I have now computed maximum atomic spin moment and gap between filled and empty levels for 13 point defects in crystals that contain oxygen with PBEsol, running VASP, and the results are collected in the following table.

```
crystal    crystal structure                                      defect  max. spin moment of an atom (μB)  gap between filled and empty levels (eV)
Mg2TiSiO6                 R3                  Nb-doped, cell of 40 atoms                              0.37                                      0.02
Na2CO3                  C2/m                                     12.5% B                              0.24                                      0.05
HfSiO4              I4_1/amd                                      25% Na                              0.39                                      0.00
Al3InO6                   R3  Al vacancy (site 3 of 3), cell of 39 atoms                              0.30                                      0.00
Li3TaO4               Pmn2_1         Li-on-Ta antisite, cell of 32 atoms                              1.06                                      0.02
YNbO4                   C2/c                                     12.5% N                              0.47                                      0.40
La2TiBiO6                 R3                  Zr-doped, cell of 40 atoms                              0.34                                      0.48
LaLuY2O6                  Pm                  Sr-doped, cell of 30 atoms                              0.34                                      0.19
InFe3O6                   R3  Fe vacancy (site 2 of 3), cell of 39 atoms                              3.75                                      0.22
Li2TaSbO6                 R3                  Mo-doped, cell of 40 atoms                              0.64                                      0.00
La2SiO5               P2_1/c                  In-doped, cell of 32 atoms                              0.27                                      0.00
LiNbO3                   R3c                  In-doped, cell of 40 atoms                              0.33                                      0.15
MgZnSi2O6                 R3                  Ag-doped, cell of 40 atoms                              0.42                                      0.00
```

The 4 crystals that contain silicon have a mean gap between filled and empty levels of 0.01 eV, while the others average 0.17 eV. I see no clear relation between gap between filled and empty levels and maximum atomic spin moment in this table.